The following data cover 10 films with (010) faces. For each crystal they give the electron affinity, ionisation energy and band gap, calculated with HSE06@PBE in GPAW. Before these calculations, all structures had been relaxed with LDA.

| crystal | crystal structure | film | electron affinity (eV) | ionisation energy (eV) | band gap (eV) |
|---|---|---|---|---|---|
| LiSbSe2(010) | Cm | 5.6 Å | 4.218 | 4.8 | 0.536 |
| GeSnS2(010) | Cm | 7.7 Å | 3.662 | 4.9 | 1.226 |
| AlGa2In2As5(010) | Cm | 8.2 Å | 3.715 | 5.4 | 1.673 |
| K2PtS2(010) | Immm | 13.7 Å | 3.062 | 4.8 | 1.708 |
| Ga3AlN4(010) | Cm | 4.7 Å | 3.538 | 6.3 | 2.762 |
| HfSnS3(010) | Pnma | 3.7 Å | 3.651 | 6.6 | 2.984 |
| SnSiO4(010) | Cmmm | 12.8 Å | 5.123 | 8.6 | 3.446 |
| LaYO3(010) | P2_1/m | 5.6 Å | 1.095 | 4.9 | 3.835 |
| MgZn2S3(010) | Cc | 17.2 Å | 2.933 | 6.8 | 3.908 |
| ZrHfO4(010) | Pc | 5.0 Å | 3.078 | 8.4 | 5.303 |

At 5.303 eV, the band gap of ZrHfO4(010) is the largest in the set. At 0.536 eV, that of LiSbSe2(010) is the smallest. Crystals with a higher ionisation energy tend to have a larger band gap. One exception concerns Ga3AlN4(010) and LaYO3(010). Of the two, Ga3AlN4(010) has the higher ionisation energy, at 6.3 eV compared with 4.9 eV. Its band gap of 2.762 eV is nevertheless smaller than the 3.835 eV found for LaYO3(010). Averaged over the 3 crystals that contain oxygen, the band gap is 4.195 eV. For the rest of the table the mean is 2.114 eV.